### Electron affinity, ionisation energy and band gap for a set of films with (001) faces that contain iodine

Listed here are 6 films with (001) faces that contain iodine together with their electron affinity, ionisation energy and band gap. The calculations used PBEsol as implemented in GPAW 26.7.0. The calculations start from structures already relaxed with PBE.

| crystal | crystal structure | film | electron affinity (eV) | ionisation energy (eV) | band gap (eV) |
|---|---|---|---|---|---|
| Cs2KI3(001) | – | 11 Å, Cs at the surface | 1.2 | 5.0 | 3.8 |
| Rb2KI3(001) | – | 11 Å, Rb at the surface | 1.7 | 5.5 | 3.9 |
| KI(001) | – | 11 Å, K at the surface | 1.9 | 5.7 | 3.9 |
| KIO4(001) | I4_1/a | 13.0 Å | 5.2 | 7.8 | 2.6 |
| CsI3(001) | Pnma | 15.7 Å | 4.2 | 6.0 | 1.8 |
| KNa2I3(001) | – | 11 Å, Na at the surface | 2.8 | 6.1 | 3.3 |

- The ionisation energy is highest for KIO4(001) and lowest for Cs2KI3(001), at 7.8 eV and 5.0 eV respectively.
- On the whole, ionisation energy follows electron affinity: where the electron affinity is larger, the ionisation energy tends to be higher.
- The trend does not hold for CsI3(001) and KNa2I3(001). Although the electron affinity of CsI3(001) is larger (4.2 eV versus 2.8 eV), its ionisation energy is lower (6.0 eV versus 6.1 eV).